The table below lists the volume per atom, band gap on the k-point mesh and formation energy of 10 crystals of four elements, which I calculated with PBE+U in VASP. Gaps under 0.1 eV are given as zero. These calculations do not tell me whether all of these crystals can be made, and some of them exist only on paper.

```json
[
  {"crystal": "NbMn2NiO8", "structure": "C2/c", "volume per atom (Å³)": 10.50, "gap on the k-point mesh (eV)": 0.0, "formation energy (eV/atom)": -1.842},
  {"crystal": "V3Tl2BiO8", "structure": "C2/m", "volume per atom (Å³)": 14.42, "gap on the k-point mesh (eV)": 0.6, "formation energy (eV/atom)": -1.898},
  {"crystal": "Li2MgMnF7", "structure": "Ima2", "volume per atom (Å³)": 12.31, "gap on the k-point mesh (eV)": 1.8, "formation energy (eV/atom)": -3.202},
  {"crystal": "LiCrGe3O8", "structure": "Pc", "volume per atom (Å³)": 13.50, "gap on the k-point mesh (eV)": 2.1, "formation energy (eV/atom)": -2.090},
  {"crystal": "Ba2GaFeO5", "structure": "Ima2", "volume per atom (Å³)": 15.10, "gap on the k-point mesh (eV)": 2.2, "formation energy (eV/atom)": -2.508},
  {"crystal": "V2Mn2FeO8", "structure": "Cmce", "volume per atom (Å³)": 12.35, "gap on the k-point mesh (eV)": 2.4, "formation energy (eV/atom)": -2.202},
  {"crystal": "MnSbPO5", "structure": "C2/m", "volume per atom (Å³)": 12.63, "gap on the k-point mesh (eV)": 2.8, "formation energy (eV/atom)": -2.265},
  {"crystal": "Cs2RbNiF5", "structure": "P4/mbm", "volume per atom (Å³)": 23.15, "gap on the k-point mesh (eV)": 3.3, "formation energy (eV/atom)": -2.576},
  {"crystal": "SrMnGaF7", "structure": "C2", "volume per atom (Å³)": 13.63, "gap on the k-point mesh (eV)": 3.4, "formation energy (eV/atom)": -3.318},
  {"crystal": "K4MnNi3F12", "structure": "R-3m", "volume per atom (Å³)": 14.85, "gap on the k-point mesh (eV)": 4.2, "formation energy (eV/atom)": -2.744}
]
```

If I compare two crystals from the table, the one with the higher formation energy more often than not has the smaller band gap on the k-point mesh. Compare MnSbPO5 and Li2MgMnF7. The formation energy is -2.265 eV/atom for MnSbPO5 and -3.202 eV/atom for Li2MgMnF7, the band gap on the k-point mesh 2.8 eV and 1.8 eV. Here the crystal with the higher formation energy has the larger band gap on the k-point mesh, contrary to the trend.